Listed: surface energy and maximum atomic spin moment of 15 films that contain manganese. All values were calculated with PBEsol in VASP.

<table>
<tr><th>crystal</th><th>crystal structure</th><th>film</th><th>surface energy (J/m²)</th><th>max. spin moment of an atom (μB)</th></tr>
<tr><td>MnFeTe2(10-10)</td><td>P-3m1</td><td>10.6 Å</td><td>0.8</td><td>3.591</td></tr>
<tr><td>MnBi(11-20)</td><td>NiAs type</td><td>6.3 Å</td><td>1.0</td><td>3.703</td></tr>
<tr><td>LaMnSi(100)</td><td>P4/nmm</td><td>6.0 Å</td><td>1.4</td><td>1.848</td></tr>
<tr><td>MnAu4(110)</td><td>I4/m</td><td>9.1 Å</td><td>1.4</td><td>3.965</td></tr>
<tr><td>MnGe(001)</td><td>P2_13</td><td>9.4 Å</td><td>1.6</td><td>2.909</td></tr>
<tr><td>MnGa(110)</td><td>P4/mmm</td><td>15.1 Å</td><td>1.7</td><td>3.038</td></tr>
<tr><td>Mn2SiGe(100)</td><td>P2_1</td><td>4.6 Å</td><td>1.8</td><td>2.790</td></tr>
<tr><td>Mn2PtRuP2(100)</td><td>Pmn2_1</td><td>3.6 Å</td><td>1.9</td><td>3.652</td></tr>
<tr><td>MnAs(100)</td><td>Pnma</td><td>10.8 Å</td><td>2.1</td><td>3.164</td></tr>
<tr><td>NbMn(010)</td><td>Cmmm</td><td>11.1 Å</td><td>2.2</td><td>1.681</td></tr>
<tr><td>MnFeNiPt(11-20)</td><td>R3m</td><td>8.0 Å</td><td>2.3</td><td>3.909</td></tr>
<tr><td>MnCoSi(010)</td><td>Pnma</td><td>3.6 Å</td><td>2.5</td><td>3.197</td></tr>
<tr><td>MnNi3(311)</td><td>Cu3Au type</td><td>4.2 Å</td><td>2.7</td><td>3.696</td></tr>
<tr><td>TaMn2Al(110)</td><td>Heusler</td><td>6.3 Å</td><td>2.7</td><td>2.276</td></tr>
<tr><td>MnAlFe2(110)</td><td>Heusler</td><td>6.0 Å</td><td>3.0</td><td>1.873</td></tr>
</table>

The maximum atomic spin moment of MnAu4(110), 3.965 μB, is the largest maximum atomic spin moment in the table. At the other end stands NbMn(010) with 1.681 μB. The surface energy is of no clear help in judging the maximum atomic spin moment for these crystals.